# Crystals that contain hafnium compared by density of states near the Fermi level and net spin moment per atom

Here we compare density of states near the Fermi level and net spin moment per atom for 8 crystals that contain hafnium. The values come from calculations with PBE, run in SIESTA 5.4.2. All structures come from an earlier relaxation with PBEsol. One column is different. The mean atomic mass comes from the formula, not from the calculations.

| crystal | DOS within 0.2 eV of the Fermi level (states/eV per atom) | mean atomic mass (u) | net moment per atom (μB) |
|---|---|---|---|
| HfCoNiSi2 (I-4m2) | 0.61 | 70.5 | 0.13 |
| BaHfTi2O6 (R32) | 0.38 | 50.8 | 0.15 |
| Hf2Nb2CrC5 (R3m) | 0.38 | 65.5 | 0.18 |
| HfRuPb2O6 (I4/m) | 0.29 | 79.0 | 0.20 |
| Hf3VN4 (Pm-3m) | 0.39 | 80.3 | 0.26 |
| La2HfMnO6 (P4/mmm) | 0.39 | 60.7 | 0.29 |
| Hf2FePt3 (R-3m) | 0.82 | 166.3 | 0.34 |
| HfCr3N4 (Cmmm) | 0.37 | 48.8 | 1.02 |

Knowing the net spin moment per atom of a crystal here does not help predict its density of states near the Fermi level. Keep in mind one limit. These calculations cannot tell whether every crystal here can be made. Some of them exist only on paper.